**Screening of films that contain mercury: surface energy, ionisation energy, minimum direct gap and electron affinity**

The table below lists the surface energy, ionisation energy, minimum direct gap and electron affinity of 13 films that contain mercury, calculated with PBE in VASP 6.6.1.

\begin{tabular}{lrrrrrr}
\hline
crystal & crystal structure & film & surface energy (J/m²) & ionisation energy (eV) & minimum direct gap (eV) & electron affinity (eV) \\
\hline
AlInHgO4(11-20) & R3m & 8.4 Å & 0.57 & 6.27 & 1.171 & 5.097 \\
ZnHgS2(11-20) & P3m1 & 4.0 Å & 0.14 & 6.11 & 2.166 & 3.940 \\
ZnHgSeS(11-20) & P3m1 & 4.1 Å & 0.14 & 5.98 & 2.042 & 3.939 \\
Cd3HgSe2S2(010) & Cm & 4.3 Å & 0.19 & 5.91 & 1.997 & 3.911 \\
ZnCdHg2S4(010) & Cm & 10.3 Å & 0.23 & 5.79 & 1.093 & 4.696 \\
MgHg4S5(11-20) & R3m & 4.2 Å & 0.17 & 5.78 & 1.526 & 4.249 \\
CdHgS2(11-20) & R3m & 6.3 Å & 0.28 & 5.75 & 1.296 & 4.455 \\
MgCd3HgTe5(100) & Imm2 & 9.4 Å & 0.20 & 5.29 & 1.200 & 4.086 \\
Hg5Te2Se2S(11-20) & R3m & 9.0 Å & 0.07 & 5.24 & 0.673 & 4.567 \\
Zn2BeHg2Te5(11-20) & R3m & 6.6 Å & 0.15 & 5.19 & 1.244 & 3.949 \\
CdHg4TeSe4(010) & Imm2 & 6.7 Å & 0.17 & 5.17 & 0.596 & 4.569 \\
ZnHg2Te3(100) & Imm2 & 9.1 Å & 0.13 & 5.06 & 0.836 & 4.225 \\
Cs2HgO2(110) & I4/mmm & 12.8 Å & 0.10 & 3.58 & 2.075 & 1.504 \\
\hline
\end{tabular}

With a minimum direct gap of 2.166 eV, ZnHgS2(11-20) stands at the top of the set. CdHg4TeSe4(010) stands at the bottom, with 0.596 eV. In the majority of cases, the crystals of larger electron affinity are those of smaller minimum direct gap. An exception is AlInHgO4(11-20). Its electron affinity (5.097 eV) is larger than that of Hg5Te2Se2S(11-20) (4.567 eV), yet its minimum direct gap, 1.171 eV, is larger than the 0.673 eV of Hg5Te2Se2S(11-20). Averaged over the 5 crystals that contain tellurium, the minimum direct gap is 0.910 eV. The remaining crystals average 1.671 eV.